### Films with (11-20) faces: computed mean nearest-neighbour distance, density of states near the Fermi level, band gap and work function

For 7 films with (11-20) faces, mean nearest-neighbour distance, density of states near the Fermi level, band gap and work function were calculated with PBE in VASP 6.6.1. The table sums up what came out.

| crystal | crystal structure | film | mean nearest-neighbour distance (Å) | DOS within 0.2 eV of the Fermi level (states/eV per atom) | band gap (eV) | work function (eV) |
|---|---|---|---|---|---|---|
| Al2CuAg(11-20) | R3m | 7.2 Å | 2.59 | 0.331 | 0.00 | 4.3 |
| TiNbCN(11-20) | R3m | 4.6 Å | 2.09 | 0.492 | 0.00 | 3.8 |
| PdTeSe(11-20) | P3m1 | 7.8 Å | 2.59 | 0.523 | 0.00 | 4.7 |
| TiCu(11-20) | – | 8 Å, Ti at the surface | 2.48 | 1.212 | 0.00 | 3.2 |
| Sc4GaIn(11-20) | P-6m2 | 9.9 Å | 2.92 | 1.264 | 0.00 | 3.7 |
| Zr(11-20) | hcp | 4.8 Å | 3.02 | 1.757 | 0.00 | 3.2 |
| NdY(11-20) | R-3m | 3.6 Å | 3.56 | 3.532 | 0.00 | 2.8 |

The mean nearest-neighbour distance is largest for NdY(11-20), at 3.56 Å, and smallest for TiNbCN(11-20), at 2.09 Å. Sorting by density of states near the Fermi level mostly sorts by mean nearest-neighbour distance as well: crystals with a higher density of states near the Fermi level generally show a larger mean nearest-neighbour distance. TiCu(11-20) goes against this: its density of states near the Fermi level is higher than that of Al2CuAg(11-20) (1.212 states/eV per atom against 0.331 states/eV per atom), yet its mean nearest-neighbour distance is smaller (2.48 Å against 2.59 Å).